For this table I ran VASP with HSE06 on 10 germanium vacancies and took their maximum atomic spin moment and maximum gap near the Fermi level from the output. The structures themselves come from an earlier relaxation with PBEsol.

| crystal | crystal structure | defect | max. spin moment of an atom (μB) | max. gap near the Fermi level (eV) |
|---|---|---|---|---|
| Ge | P6_3/mmc | Ge vacancy, +1.5% biaxial strain in the (0001) plane, cell of 35 atoms | 0.00 | 0.39 |
| Si3Ge | P-4m2 | Ge vacancy, cell of 63 atoms | 0.00 | 0.41 |
| GeSeS | – | Ge vacancy, sheet, cell of 35 atoms | 0.07 | 0.51 |
| Ge3SnO8 | Immm | Ge vacancy (site 2 of 2), cell of 35 atoms | 0.62 | 0.87 |
| GeSnO4 | Pnc2 | Ge vacancy, cell of 23 atoms | 0.67 | 1.43 |
| SiGe5N8 | Pm | Ge vacancy (site 5 of 5), cell of 27 atoms | 0.79 | 1.51 |
| Ge2SiN4 | P2_1/m | Ge vacancy (site 2 of 2), cell of 27 atoms | 0.61 | 1.66 |
| Mg2GeSnO6 | R3 | Ge vacancy, cell of 39 atoms | 0.63 | 2.15 |
| Si3Ge3N8 | R3 | Ge vacancy, cell of 27 atoms | 0.58 | 2.16 |
| Si2GeN4 | Pm | Ge vacancy (site 2 of 2), cell of 27 atoms | 0.79 | 3.20 |

As far as I can see, maximum gap near the Fermi level and maximum atomic spin moment tend to rise together here. An exception I noticed is the Ge vacancy in Si3Ge3N8: its maximum gap near the Fermi level of 2.16 eV is above the 1.43 eV of the Ge vacancy in GeSnO4, but its maximum atomic spin moment, 0.58 μB, is smaller than the 0.67 μB I get for the Ge vacancy in GeSnO4. For the 4 crystals that contain nitrogen I get a mean maximum atomic spin moment of 0.69 μB, against 0.33 μB for all the others.